# Distance to the site's neighbours and change in volume per atom of point defects in crystals that contain silicon

The table lists distance to the site's neighbours and change in volume per atom for 9 point defects in crystals that contain silicon, all calculated at the HSE06 level with the unnamed code.

| crystal | crystal structure | defect | mean distance to neighbours (Å) | change in volume (%) |
|---|---|---|---|---|
| BaSi2 | CdI2 type | 16.7% Ta | 2.72 | -3.291 |
| Ca3SiO | Imma | P-doped, cell of 40 atoms | 3.35 | -0.604 |
| RuSi | CsCl type | Cu-doped, cell of 32 atoms | 2.50 | 0.121 |
| PtSi | Pnma | Al-doped, cell of 32 atoms | 2.66 | 0.277 |
| Cu2HgSiTe4 | I-42m | Bi-doped, cell of 32 atoms | 2.71 | 0.483 |
| Si | Cmcm | Bi-doped, cell of 60 atoms | 2.65 | 1.101 |
| MgGa2SiN4 | I-42m | In-doped, cell of 40 atoms | 2.11 | 1.633 |
| SiC | zinc blende | S-doped, cell of 54 atoms | 2.20 | 1.683 |
| Si3N4 | P31c | Pd-doped, cell of 28 atoms | 1.97 | 2.553 |

In general, the distance to the site's neighbours falls as the change in volume per atom rises, with a few departures. Bi-doped Cu2HgSiTe4 and Cu-doped RuSi go against this: Bi-doped Cu2HgSiTe4 has the larger change in volume per atom (0.483 % against 0.121 %), yet its distance to the site's neighbours is larger, 2.71 Å against 2.50 Å. Of all entries, Pd-doped Si3N4 has the largest change in volume per atom (2.553 %) and BaSi2 with 16.7% Ta the smallest (-3.291 %).